The work function, maximum atomic spin moment and density of states near the Fermi level shown here for 8 films that contain platinum come from PBE calculations run in GPAW. Before these calculations, all structures had been relaxed with PBEsol.

\begin{tabular}{lrrrrr}
\hline
crystal & crystal structure & film & work function (eV) & max. spin moment of an atom (μB) & DOS within 0.2 eV of the Fermi level (states/eV per atom) \\
\hline
FePt(101) & P4/mmm & 10.9 Å & 5.050 & 2.9 & 0.82 \\
Fe3Ni5Pt2(101) & – & 10 Å, Pt at the surface & 5.231 & 2.7 & 0.83 \\
FeCo2Pt(001) & – & 9 Å, Fe at the surface & 4.247 & 2.9 & 0.97 \\
Co2PtRh(001) & – & 9 Å, Rh at the surface & 4.883 & 1.9 & 1.17 \\
Fe3Pt(111) & – & 8 Å, Pt at the surface & 4.912 & 2.8 & 1.20 \\
CoCuPt(11-20) & P3m1 & 4.0 Å & 4.797 & 2.0 & 1.24 \\
Co4Pt2Rh3(001) & – & 12 Å, Pt at the surface & 5.309 & 1.8 & 1.44 \\
NiPt(110) & – & 8 Å, Pt at the surface & 5.263 & 0.8 & 1.60 \\
\hline
\end{tabular}

NiPt(110) comes out on top for density of states near the Fermi level with 1.60 states/eV per atom, while FePt(101) sits at the bottom with 0.82 states/eV per atom. The density of states near the Fermi level and the maximum atomic spin moment mostly move in opposite directions, so a higher density of states near the Fermi level usually means a smaller maximum atomic spin moment. Not every pair fits. The density of states near the Fermi level of FeCo2Pt(001) is higher than that of Fe3Ni5Pt2(101) (0.97 states/eV per atom against 0.83 states/eV per atom), and still the maximum atomic spin moment of FeCo2Pt(001) is larger (2.9 μB against 2.7 μB). For the 4 crystals that contain iron, the mean density of states near the Fermi level comes to 0.95 states/eV per atom. The remaining crystals average 1.36 states/eV per atom.